### Volume per atom, formation energy and net spin moment per atom outside the frozen 4f shells across crystals that contain iron

Using VASP 6.6.1 with PBE, we calculated the volume per atom, formation energy and net spin moment per atom outside the frozen 4f shells of 15 crystals that contain iron. The table summarises these values. The mean atomic mass is simply worked out from the formula, so it is not a result of the calculations.

```
crystal               volume per atom (Å³)  mean atomic mass (u)  formation energy (eV/atom)  net moment per atom, without frozen 4f (μB)
Sm3YFe8P8 (P4/mmm)                    14.3                    62                       −1.01                                          0.0
SmFe2SiB (Cmcm)                       14.2                    60                       −0.41                                          0.4
Sm4Fe3Sn8 (Pmm2)                      24.2                   115                       −0.36                                          0.1
Dy2FeC4 (Ibam)                        12.9                    61                       −0.30                                          0.0
Dy10Ga3Fe (P6_3/mmc)                  26.1                   135                       −0.29                                          0.0
PrFeGe4 (Pmma)                        18.8                    81                       −0.26                                          0.2
SmFe4Co5Ge4 (I4/mcm)                  13.2                    68                       −0.26                                          0.6
Tb2Ho6Fe5C12 (C2/m)                   14.1                    69                       −0.21                                          0.2
SmCr4Ga6Fe2 (Immm)                    14.8                    68                       −0.11                                          0.4
Dy2ZnFe2 (Fdd2)                       19.0                   100                       −0.03                                          0.6
TmFe10Mo2 (Immm)                      13.1                    71                       −0.02                                          1.4
HoFe6Co6C6 (R-3m)                      9.4                    49                        0.02                                          0.3
NdIn9Fe2 (P6/mmm)                     23.3                   107                        0.03                                          0.0
Nd2Ti3Mn2Fe12 (R-3m)                  14.6                    64                        0.03                                          1.4
Tb2Mn11Fe6 (R-3m)                     12.7                    66                        0.05                                          0.5
```

The volume per atom ranges from 9.4 Å³ for HoFe6Co6C6 up to 26.1 Å³ for Dy10Ga3Fe. Crystals with a larger volume per atom mostly have a higher mean atomic mass as well, although this is a tendency rather than a strict rule. An exception appears with Nd2Ti3Mn2Fe12 and TmFe10Mo2. The mean atomic mass of Nd2Ti3Mn2Fe12 is lower (64 u, against 71 u for TmFe10Mo2), even though Nd2Ti3Mn2Fe12 has the larger volume per atom (14.6 Å³, against 13.1 Å³). Likewise, SmFe2SiB and Tb2Mn11Fe6 do not follow the tendency. With 14.2 Å³, the volume per atom of SmFe2SiB is larger than the 12.7 Å³ of Tb2Mn11Fe6, but its mean atomic mass of 60 u is lower than the 66 u found for Tb2Mn11Fe6. For the 3 crystals that contain carbon, the mean volume per atom comes to 12.1 Å³. The remaining crystals average 17.4 Å³.

As a rule, PBE overestimates volumes a little, so the resulting densities are a little too low.